For 15 crystals that contain oxygen, the minimum direct gaps listed here come from calculations with PW91, carried out in PySCF 2.15.1. Before these calculations, the crystal structures had been relaxed with a different method, PBEsol. The mean atomic mass does not come from the calculations at all but simply from the composition in the formula.

| crystal | structure | mean atomic mass (u) | minimum direct gap (eV) |
|---|---|---|---|
| BaSn2PbO6 | P4/mmm | 68 | 1.64 |
| LaAlO3 | cubic perovskite | 43 | 3.51 |
| TeO2 | P2_12_12_1 | 53 | 2.92 |
| Ba2ZrTiO6 | P4mm | 51 | 2.42 |
| SrHf2PbO6 | Fm-3m | 75 | 3.35 |
| BaZr2PbO6 | Pmm2 | 62 | 3.62 |
| ScNbO4 | P-4m2 | 34 | 2.23 |
| SrTi2PbO6 | Fm-3m | 49 | 1.91 |
| Sr2GaSbO6 | Fm-3m | 46 | 0.90 |
| PbTiO3 | R3m | 61 | 2.15 |
| SnPbO3 | P4mm | 75 | 1.94 |
| BaSrTi2O6 | P4mm | 42 | 2.24 |
| SrZrO3 | cubic perovskite | 45 | 3.64 |
| Al2O3 | R-3c | 20 | 6.13 |
| ZrHfPb2O6 | P4/mmm | 78 | 2.37 |

Sr2GaSbO6 has the smallest minimum direct gap in the table (0.90 eV), and Al2O3 the largest (6.13 eV). The mean atomic mass and the minimum direct gap show no clear connection in this table.